Table: surface energy and mean nearest-neighbour distance for films that contain oxygen

In this table you will find 13 films that contain oxygen. I computed their surface energy and mean nearest-neighbour distance with SevenNet-l3i5, running SevenNet.

```
crystal           crystal structure    film  surface energy (J/m²)  mean nearest-neighbour distance (Å)
Bi2TeO2(101)                 I4/mmm  11.3 Å                   0.31                               2.4557
GdNbO4(001)                  I4_1/a   8.3 Å                   0.72                               1.9615
Sr2ZrTiO6(100)                 I4/m   5.6 Å                   0.80                               2.0328
SnO2(001)                     Fd-3m  11.2 Å                   0.82                               2.1016
ScAl2InO6(10-10)              P-3m1   5.6 Å                   0.85                               1.8950
TiZnO3(10-11)                   R-3   8.4 Å                   0.91                               1.8725
MgO(10-10)                 wurtzite  14.3 Å                   1.25                               1.9587
ScZnAlO4(11-20)                 R3m   4.8 Å                   1.26                               1.8861
ZrSiO4(110)                   F-43m  11.7 Å                   1.33                               1.6875
MgSiO3(11-20)                   R-3   9.4 Å                   1.33                               1.7928
ScAlO3(11-20)                   R-3   7.5 Å                   1.38                               1.8992
MgTiO3(0001)                    R-3  18.7 Å                   1.58                               1.8916
Al2O3(11-20)                    R-3   7.3 Å                   1.61                               1.8153
```

On the whole, crystals with a larger mean nearest-neighbour distance have a lower surface energy, though the rule is not strict. Compare ScAlO3(11-20) and TiZnO3(10-11). The mean nearest-neighbour distance is 1.8992 Å for ScAlO3(11-20) and 1.8725 Å for TiZnO3(10-11), the surface energy 1.38 J/m² and 0.91 J/m². Here the crystal with the larger mean nearest-neighbour distance has the higher surface energy, contrary to the trend.